### Calculated volume per atom and density of crystals that contain silicon

Values of volume per atom and density for 8 crystals that contain silicon are given below. They were calculated with VASP at the PBEsol level. Mean atomic masses are given from the formula and are not calculation results.

```
crystal                mean atomic mass (u)  volume per atom (Å³)  density (g/cm³)
NbWSi3Ge (Amm2)                        72.3                14.255              8.4
Co4Mo4SiGe3 (P-43m)                    72.1                14.261              8.4
LiPtSi (half-Heusler)                  76.7                15.194              8.4
Co2NiPdSi4 (P1)                        49.4                11.500              7.1
Zr2SiO3 (P-6m2)                        43.1                12.925              5.5
V3NiSi4 (R3)                           40.5                12.510              5.4
Zn3CuSiSn3P8 (C2)                      55.7                20.967              4.4
Li2BeSiO4 (C222_1)                     14.4                 9.072              2.6
```

A higher mean atomic mass tends to go with a larger volume per atom. This is a tendency, not a strict rule. NbWSi3Ge and Zn3CuSiSn3P8 go against this tendency. NbWSi3Ge has the higher mean atomic mass of the two (72.3 u against 55.7 u). Yet its volume per atom is smaller: 14.255 Å³ against 20.967 Å³.